Crystals that contain lead: calculated density and band gap

Using VASP with optPBE-vdW, I calculated the density and band gap of 6 crystals that contain lead, as listed below. The mean atomic mass did not need a calculation and simply followed from the chemical formula.

| crystal | structure | density (g/cm³) | band gap (eV) | mean atomic mass (u) |
|---|---|---|---|---|
| PbO | rock salt | 10.08 | 0.00 | 111.60 |
| PbO | CsCl type | 11.08 | 0.00 | 111.60 |
| PbF2 | fluorite | 7.55 | 4.50 | 81.73 |
| PbS2 | Fd-3m | 5.51 | 0.21 | 90.44 |
| Ca3PbF8 | Pm-3m | 4.44 | 5.12 | 39.95 |
| Sn2PbS3 | P-3m1 | 5.72 | 0.00 | 90.13 |

Of all the crystals in the table, PbO (CsCl type) came out with the highest density, 11.08 g/cm³, while Ca3PbF8 came out with the lowest density, 4.44 g/cm³. There was a general tendency for a higher density to go with a higher mean atomic mass.

This did not hold for PbF2 compared with PbS2. With a higher density of 7.55 g/cm³ against 5.51 g/cm³, PbF2 still had a lower mean atomic mass, 81.73 u against 90.44 u. Even with heavier atoms, PbS2 ended up less dense than PbF2, because its volume per atom of 27.252 Å³ was larger than the 17.969 Å³ of PbF2. Density follows directly from mean atomic mass divided by volume per atom.